### Computed maximum atomic spin moments of crystals of space group Cmcm that contain oxygen

For 7 crystals of space group Cmcm that contain oxygen I computed maximum atomic spin moments at the r2SCAN level in VASP. The table gives the values. Before these calculations, I had relaxed the crystal structures with PBE+U. I did not calculate the mean atomic mass. It is taken from the formula of each crystal.

```
crystal     mean atomic mass (u)  max. spin moment of an atom (μB)
Rb3CrNiO4                     48                               2.9
Cs2VOF5                       48                               0.0
SrMn2Sn2O7                    46                               4.5
CsK2Ni2O4                     44                               0.4
CrCo2SbO6                     39                               2.6
ZrCr2O5                       34                               2.9
SrCa2Cr2O7                    32                               1.9
```

Of all the crystals, SrMn2Sn2O7 has the largest maximum atomic spin moment, at 4.5 μB, and Cs2VOF5 has the smallest, at 0.0 μB. Within this set, the mean atomic mass does not follow the maximum atomic spin moment in any recognizable manner.